## Longitudinal speed of sound and band gap of crystals that contain selenium

The following table contains longitudinal speed of sound and band gap for 6 crystals that contain selenium. The values were calculated with VASP 6.6.1 at the PBEsol level.

| crystal | longitudinal speed of sound (km/s) | band gap (eV) |
|---|---|---|
| CuSe2 (Pa-3) | 4.26 | 0.000 |
| SnPbSe2 (P4/mmm) | 3.61 | 0.000 |
| GaInSe2 (P4/mmm) | 3.74 | 0.000 |
| Al4SeCN2 (I-42m) | 8.46 | 0.336 |
| Y3BiSe2O4 (Amm2) | 4.49 | 1.699 |
| SrZrSeO2 (P4/mmm) | 6.08 | 1.796 |

Crystals with a higher longitudinal speed of sound tend to have a larger band gap as well. An exception is formed by Al4SeCN2 and Y3BiSe2O4: the longitudinal speed of sound of Al4SeCN2 (8.46 km/s) is higher than that of Y3BiSe2O4 (4.49 km/s), yet its band gap (0.336 eV) is smaller than that of Y3BiSe2O4 (1.699 eV).